### Calculated volume per atom and density for crystals of two elements

Using VASP 6.6.1 with PBE, we obtained the volume per atom and density of 10 crystals of two elements, listed in the table below.

| crystal | volume per atom (Å³) | density (g/cm³) |
|---|---|---|
| GaAs (Pm-3n) | 29.76 | 4.04 |
| MgS (P4_2/mbc) | 23.92 | 1.96 |
| Ga2As5 (Cmmm) | 21.59 | 5.65 |
| ZrTi (Cmmm) | 20.29 | 5.69 |
| RbIr3 (Im-3m) | 19.82 | 13.87 |
| ScSi2 (I4/mmm) | 18.19 | 3.08 |
| Ga2F (P6/mmm) | 16.59 | 5.29 |
| CaO (I4_1md) | 14.12 | 3.30 |
| BAs (zinc blende) | 13.97 | 5.09 |
| B3F2 (P6_3/mmc) | 9.16 | 2.55 |

The density and the volume per atom show no clear relation in this table. To obtain density, divide the mean atomic mass by the volume per atom. When these are given in u and Å³, a factor of 1.6605 yields g/cm³. The density spans from 1.96 g/cm³ for MgS to 13.87 g/cm³ for RbIr3.